Crystals of space group Pm-3m: calculated Debye temperature, Young's modulus and density

For each of 6 crystals of space group Pm-3m, we calculated the Debye temperature, Young's modulus and density with PET-OMat-S, using UPET.

\begin{tabular}{lrrr}
\hline
crystal & elastic Debye temperature (K) & Young's modulus (GPa) & density (g/cm³) \\
\hline
Mg8Si3Ge & 527.08 & 108 & 2.251 \\
Li8Se3S & 395.61 & 60 & 2.585 \\
Pb4TeS3 & 193.28 & 62 & 7.435 \\
Ti8Mn4BeOs3 & 405.28 & 199 & 8.836 \\
FeNi3O4 & 538.36 & 198 & 6.307 \\
Sn4TeS3 & 226.46 & 59 & 5.331 \\
\hline
\end{tabular}

On the whole, the higher the Young's modulus, the higher the Debye temperature. Compare Pb4TeS3 and Li8Se3S. The Young's modulus of Pb4TeS3 (62 GPa) is higher than that of Li8Se3S (60 GPa), but the Debye temperature of Pb4TeS3 (193.28 K) is lower than that of Li8Se3S (395.61 K). Mean Debye temperature: 271.78 K for the 3 crystals that contain sulfur, 490.24 K for all others.